### Table of crystals of three elements with minimum direct gaps

We calculate minimum direct gaps for 7 crystals of three elements with PBEsol, running GPAW 26.7.0, and list the results below. We take structures that were relaxed beforehand with rVV10, not with the method of these calculations. The column of mean atomic mass comes from the chemical formula alone.

| crystal | mean atomic mass (u) | minimum direct gap (eV) |
|---|---|---|
| GeBi4Te7 (P-3m1) | 150 | 0.367 |
| Mo2TeS3 (P3m1) | 69 | 0.780 |
| HfSn4S10 (P-3m1) | 65 | 1.342 |
| W2TeS3 (P3m1) | 99 | 0.884 |
| Ge2SeS (Pmn2_1) | 64 | 1.078 |
| PtSnS4 (P-3m1) | 74 | 1.196 |
| WMoO6 (Pm) | 47 | 2.294 |

For the minimum direct gap, WMoO6 leads the table with 2.294 eV, and GeBi4Te7 comes last with 0.367 eV. The table shows the minimum direct gap mostly running against the mean atomic mass: higher mean atomic mass, smaller minimum direct gap. Compare HfSn4S10 with Ge2SeS: the mean atomic mass of HfSn4S10 is higher (65 u against 64 u), and still its minimum direct gap is larger, at 1.342 eV against 1.078 eV. For the 3 entries that contain tellurium, the mean minimum direct gap comes to 0.677 eV. The other entries give 1.478 eV.